We calculated the effective electron mass and band gap of 17 crystals that contain aluminium with LDA, using CP2K, and collected the results in the table below. The mean atomic mass comes straight from the formula, not from the calculations.

| crystal | electron mass (mₑ) | band gap (eV) | mean atomic mass (u) |
|---|---|---|---|
| AlPN2 (C2/m) | 0.57 | 1.1 | 21.5 |
| AlInB2N4 (P-4m2) | 0.48 | 2.0 | 27.4 |
| AlGa2BN4 (R3m) | 0.40 | 2.9 | 29.2 |
| Al3InO6 (R-3) | 0.39 | 3.8 | 29.2 |
| GaAlN2 (P-4m2) | 0.28 | 3.0 | 31.2 |
| Al8AsP7 (R3m) | 0.31 | 1.2 | 31.7 |
| Al2GaBP4 (Pmm2) | 0.41 | 0.7 | 32.3 |
| ScAlCu2O4 (P-3m1) | 0.61 | 1.9 | 32.9 |
| Al2GaP3 (P3m1) | 0.33 | 1.4 | 36.1 |
| AlInO3 (R3m) | 0.18 | 0.5 | 38.0 |
| AlGa2In2P5 (R3m) | 0.10 | 0.8 | 55.1 |
| Al4SbAs3 (R3m) | 0.35 | 0.7 | 56.8 |
| AlIn3P4 (Amm2) | 0.09 | 1.0 | 61.9 |
| Mg2AlAgSe4 (I-42m) | 0.15 | 1.6 | 62.4 |
| Al4Sb3As (P3m1) | 0.12 | 0.4 | 68.5 |
| Al3Ga2In3As8 (Pm) | 0.04 | 0.6 | 72.8 |
| AlGa2InSe6 (Cm) | 0.16 | 0.7 | 75.5 |

On the whole, the band gap drops as the mean atomic mass rises, though not in every case. Mg2AlAgSe4 and Al2GaBP4 are an exception. Mg2AlAgSe4 has a higher mean atomic mass than Al2GaBP4 (62.4 u and 32.3 u), but a larger band gap (1.6 eV and 0.7 eV). The 4 crystals that contain nitrogen have a mean band gap of 2.2 eV, the rest one of 1.2 eV.